### Table of degree of spin polarisation near the Fermi level, Fermi velocity and net spin moment per atom, crystals that contain carbon

The table gives degree of spin polarisation near the Fermi level, Fermi velocity and net spin moment per atom of 6 crystals that contain carbon. These are calculated values, obtained with r2SCAN in VASP 6.6.1.

| crystal | structure | degree of spin polarisation (%) | mean Fermi velocity (×10⁵ m/s) | net moment per atom (μB) |
|---|---|---|---|---|
| ZrVSiC | R3m | 3.27 | 3.620 | 0.19 |
| VC | WC type | 8.69 | 3.703 | 0.41 |
| GdC2 | I4/mmm | 10.39 | 8.364 | 2.34 |
| HfVC | P3m1 | 28.47 | 2.676 | 0.24 |
| CrC | rock salt | 75.24 | 2.606 | 0.95 |
| HfCrC2 | P4/mmm | 83.43 | 2.485 | 0.50 |

HfCrC2 has the highest degree of spin polarisation near the Fermi level in the table, at 83.43 %. ZrVSiC has the lowest, at 3.27 %. Sorting by Fermi velocity roughly reverses the order by degree of spin polarisation near the Fermi level. A higher Fermi velocity mostly means a lower degree of spin polarisation near the Fermi level. Compare GdC2 and ZrVSiC. Fermi velocity: 8.364 ×10⁵ m/s and 3.620 ×10⁵ m/s. Degree of spin polarisation near the Fermi level: 10.39 % and 3.27 %. So GdC2 has the higher Fermi velocity but the higher degree of spin polarisation near the Fermi level. The 3 crystals that contain vanadium have a mean degree of spin polarisation near the Fermi level of 13.48 %. The others average 56.35 %.